# Crystals of four elements: net spin moment per atom outside the frozen 4f shells, volume per atom and formation energy

Below are 8 crystals of four elements with their net spin moment per atom outside the frozen 4f shells, volume per atom and formation energy. The values come from calculations with PBE, run in VASP. The mean atomic mass is not a calculated result. It follows from the formula.

| crystal | structure | mean atomic mass (u) | net moment per atom, without frozen 4f (μB) | volume per atom (Å³) | formation energy (eV/atom) |
|---|---|---|---|---|---|
| Pr6Mg15Fe8C | Fm-3m | 56 | 0.714 | 21.22 | 0.267 |
| PrCd2Co6Cu3 | P6_3/mmc | 76 | 0.700 | 14.52 | 0.068 |
| Pr2MnIn3Pt4 | P2_1/m | 146 | 0.401 | 21.07 | -0.684 |
| DyZn2Fe4Si4 | I-42m | 57 | 0.344 | 14.85 | -0.312 |
| ErVGa3Pd | Cmcm | 89 | 0.000 | 17.72 | -0.415 |
| Tm2HfV2Sb6 | Pmmn | 123 | 0.000 | 23.25 | -0.483 |
| ErZr2NbNi8 | R3m | 76 | 0.000 | 14.04 | -0.342 |
| DyNi2Pt6As2 | C2/m | 145 | 0.000 | 16.27 | -0.495 |

The formation energy ranges from -0.684 eV/atom for Pr2MnIn3Pt4 to 0.267 eV/atom for Pr6Mg15Fe8C. Crystals with a higher formation energy mostly have a lower mean atomic mass. PrCd2Co6Cu3 is an exception. Its formation energy is higher than that of DyZn2Fe4Si4 (0.068 eV/atom against -0.312 eV/atom). But its mean atomic mass is higher: 76 u against 57 u. The mean formation energy is -0.116 eV/atom for the crystals that contain praseodymium. There are 3 of them. The mean for all other crystals is -0.409 eV/atom.